Crystals of space group P31m: lattice parameter c and bulk modulus

Calculations with r2SCAN in the unnamed plane-wave code gave lattice parameter c and bulk modulus for 14 crystals of space group P31m. The results are listed below.

| crystal | c (Å) | bulk modulus (GPa) |
|---|---|---|
| In6Sb3AsP2 | 7.292 | 51.2 |
| Al3Ga2InN6 | 5.188 | 193.2 |
| GaIn5As6 | 6.998 | 59.5 |
| Al3Ga2InP6 | 6.422 | 85.6 |
| Al5GaAs6 | 6.590 | 75.3 |
| Si2GePb3C6 | 5.702 | 141.5 |
| Cd5HgSeS5 | 6.832 | 58.4 |
| Al3Ga2InAs6 | 6.662 | 71.5 |
| AlGa3In2Sb6 | 7.311 | 48.0 |
| Si6GeSn5 | 6.904 | 66.0 |
| AlGa2In3N6 | 5.487 | 162.8 |
| ZnCd5SeS5 | 6.759 | 60.9 |
| Al6Sb3As2P | 6.861 | 65.0 |
| SiSn5C6 | 5.696 | 150.4 |

Crystals with a higher bulk modulus mostly have a smaller lattice parameter c. Si6GeSn5 and Cd5HgSeS5 break the trend. The bulk modulus is higher for Si6GeSn5 (66.0 GPa) than for Cd5HgSeS5 (58.4 GPa). The lattice parameter c is larger for Si6GeSn5 (6.904 Å) than for Cd5HgSeS5 (6.832 Å).